The table lists formation energy and band gap for 8 crystals of space group C2/m, calculated with PBE in GPAW.

| crystal | formation energy (eV/atom) | band gap (eV) |
|---|---|---|
| AgPTe3 | 0.088 | 0.000 |
| Ge3Sn2 | 0.032 | 0.000 |
| SiGe3 | 0.014 | 0.179 |
| ZnNi2Pt3 | −0.228 | 0.000 |
| ScHf3Al2Ga2 | −0.380 | 0.000 |
| MgBe2Pb2S5 | −0.685 | 0.456 |
| Mg6ZnSnSe8 | −1.002 | 0.285 |
| Y5InN6 | −1.373 | 0.760 |

Formation energy and band gap tend to move in opposite directions: where formation energy is higher, band gap is mostly smaller. The tendency does not hold for SiGe3 and ScHf3Al2Ga2. Although the formation energy of SiGe3 (0.014 eV/atom) is higher than that of ScHf3Al2Ga2 (−0.380 eV/atom), its band gap (0.179 eV) is larger than that of ScHf3Al2Ga2 (0.000 eV). With PBE, calculated band gaps usually fall below measurement.